Calculated electron affinity and band gap for films that contain antimony

Calculations with HSE06 in the unnamed code provide the electron affinity and band gap of the 7 films that contain antimony compiled below. Before these calculations, all structures were relaxed with PBEsol.

| crystal | crystal structure | film | electron affinity (eV) | band gap (eV) |
|---|---|---|---|---|
| Al4SbAs3(10-10) | – | 14 Å, Sb at the surface | 3.61 | 1.200 |
| Al2SbP(11-20) | R3m | 6.2 Å | 4.96 | 0.534 |
| In5Sb2As3(110) | – | 11 Å, Sb at the surface | 3.83 | 0.992 |
| Al2GaSb3(11-20) | P3m1 | 8.7 Å | 3.96 | 1.186 |
| AlGaInSb3(100) | Imm2 | 11.1 Å | 3.86 | 1.068 |
| AlInSbAs(11-20) | P3m1 | 10.8 Å | 3.78 | 1.571 |
| AlIn2Sb2As(100) | Imm2 | 6.6 Å | 4.41 | 0.650 |

- For the majority of entries, a larger band gap is accompanied by a smaller electron affinity.
- Al2GaSb3(11-20) and In5Sb2As3(110) depart from this tendency. Al2GaSb3(11-20) has the larger band gap (1.186 eV against 0.992 eV), yet its electron affinity (3.96 eV) is larger than that of In5Sb2As3(110) (3.83 eV).
- The smallest band gap in the table is that of Al2SbP(11-20) (0.534 eV), and the largest band gap is that of AlInSbAs(11-20) (1.571 eV).